### Computed distance to the site's neighbours and substitution energy for a set of indium-doped crystals that contain tin

Listed below are 17 indium-doped crystals that contain tin, each with its distance to the site's neighbours and substitution energy as calculated with PBE in VASP.

| crystal | crystal structure | defect | mean distance to neighbours (Å) | substitution energy (eV) |
|---|---|---|---|---|
| ZrTiSn2O6 | R3m | In-doped, cell of 40 atoms | 2.0999 | 6.48 |
| SnO2 | P4_2/mnm | In-doped, cell of 24 atoms | 2.1671 | 2.13 |
| HfSnO4 | Pmn2_1 | In-doped, cell of 24 atoms | 2.1737 | 2.12 |
| ZnSnO3 | R3c | In-doped, cell of 40 atoms | 2.1905 | 1.94 |
| BaSnO3 | cubic perovskite | In-doped, cell of 40 atoms | 2.1610 | 1.83 |
| Ba2TiSnO6 | Fm-3m | In-doped, cell of 40 atoms | 2.1792 | 1.83 |
| HfNiSn | half-Heusler | In-doped, cell of 24 atoms | 2.6722 | 1.12 |
| Si7Sn | P-43m | In-doped, cell of 32 atoms | 2.5365 | 0.73 |
| HfSn3S8 | R-3m | In-doped, cell of 24 atoms | 2.6604 | 0.62 |
| GeSnSe4 | I-4 | In-doped, cell of 30 atoms | 2.6359 | 0.49 |
| Si5Sn | P2/m | In-doped, cell of 24 atoms | 2.6164 | 0.45 |
| Zn2HgSn3P6 | P-4m2 | In-doped, cell of 24 atoms | 2.5664 | 0.35 |
| CdSnS3 | R-3 | In-doped, cell of 30 atoms | 2.6154 | 0.18 |
| SnSe | rock salt | In-doped, cell of 32 atoms | 3.0361 | 0.14 |
| Cu2SnBi | P-6m2 | In-doped, cell of 32 atoms | 2.8097 | 0.10 |
| Ni2AuSn | P4/mmm | In-doped, cell of 32 atoms | 2.7981 | -0.12 |
| Cu2ZnSnS4 | I-4 | In-doped, cell of 32 atoms | 2.4945 | -0.29 |

Of the crystals listed, In-doped ZrTiSn2O6 has the highest substitution energy, 6.48 eV, and In-doped Cu2ZnSnS4 the lowest, -0.29 eV. In general, a larger distance to the site's neighbours goes with a lower substitution energy, though not in every case. For In-doped HfNiSn, the distance to the site's neighbours of 2.6722 Å exceeds the 2.4945 Å of In-doped Cu2ZnSnS4, yet its substitution energy is higher, 1.12 eV against -0.29 eV, contrary to the trend.

The defects are neutral, and their energies are for atoms exchanged with the pure elements.